## A table of minimum direct gap, mean nearest-neighbour distance and density for crystals that contain nitrogen

We calculated the minimum direct gap, mean nearest-neighbour distance and density for 8 crystals that contain nitrogen, using vdW-DF-C09 in SIESTA, and collected the results in the table that follows. The mean atomic mass isn't a result of the calculations. It follows directly from the formula.

| crystal | structure | minimum direct gap (eV) | mean nearest-neighbour distance (Å) | density (g/cm³) | mean atomic mass (u) |
|---|---|---|---|---|---|
| TiNF | half-Heusler | 2.317 | 2.12 | 4.60 | 26.96 |
| GaB3PN3 | Cm | 1.242 | 1.57 | 3.27 | 21.89 |
| MgSiN2 | R3m | 1.411 | 1.80 | 3.02 | 20.10 |
| Si3N4 | I-43d | 4.053 | 1.76 | 3.41 | 20.04 |
| Si3N4 | Fd-3m | 3.258 | 1.82 | 3.94 | 20.04 |
| AlB3PN3 | Cm | 1.350 | 1.56 | 2.54 | 16.55 |
| AlBN2 | R3m | 3.905 | 1.65 | 3.30 | 16.45 |
| LiH2N | I-4 | 3.412 | 1.31 | 1.22 | 5.74 |

If you run down the column, TiNF has the highest density at 4.60 g/cm³, and LiH2N has the lowest at 1.22 g/cm³. Looking across the table, a higher density tends to come with a larger mean nearest-neighbour distance. An exception is AlBN2: its density is higher than that of MgSiN2 (3.30 g/cm³ against 3.02 g/cm³), yet its mean nearest-neighbour distance is smaller (1.65 Å against 1.80 Å).